### Results for crystals of space group Cmc2_1: mean nearest-neighbour distance, effective electron mass and band gap

For 10 crystals of space group Cmc2_1, the table shows the mean nearest-neighbour distance, effective electron mass and band gap. These were obtained from rev-vdW-DF2 calculations in VASP.

| crystal | mean nearest-neighbour distance (Å) | electron mass (mₑ) | band gap (eV) |
|---|---|---|---|
| BrF3 | 1.879 | 1.448 | 1.998 |
| HCl | 1.317 | 0.460 | 5.630 |
| GeSnO2 | 1.984 | 0.444 | 1.511 |
| Sn2SbS2Cl3 | 2.644 | 0.427 | 0.824 |
| GePbO2 | 1.996 | 0.361 | 1.580 |
| Sn2SbS2Br3 | 2.705 | 0.343 | 0.817 |
| SnO | 2.162 | 0.297 | 1.328 |
| Sn2SbS2I3 | 2.782 | 0.254 | 0.672 |
| Ge4TeSe3 | 2.608 | 0.210 | 0.468 |
| GaInS3 | 2.349 | 0.186 | 1.521 |

The effective electron mass of BrF3 is 1.448 mₑ, the largest in the table. The effective electron mass of GaInS3 is 0.186 mₑ, the smallest. The table shows an inverse link. A larger effective electron mass mostly comes with a smaller mean nearest-neighbour distance. Sn2SbS2Cl3 does not fit the pattern when set beside SnO. Its effective electron mass is larger (0.427 mₑ against 0.297 mₑ). Its mean nearest-neighbour distance is larger (2.644 Å against 2.162 Å). Consider Sn2SbS2Cl3 0.427 mₑ, Sn2SbS2Br3 0.343 mₑ, Sn2SbS2I3 0.254 mₑ. Only one element changes, going down its group. The effective electron mass drops each time.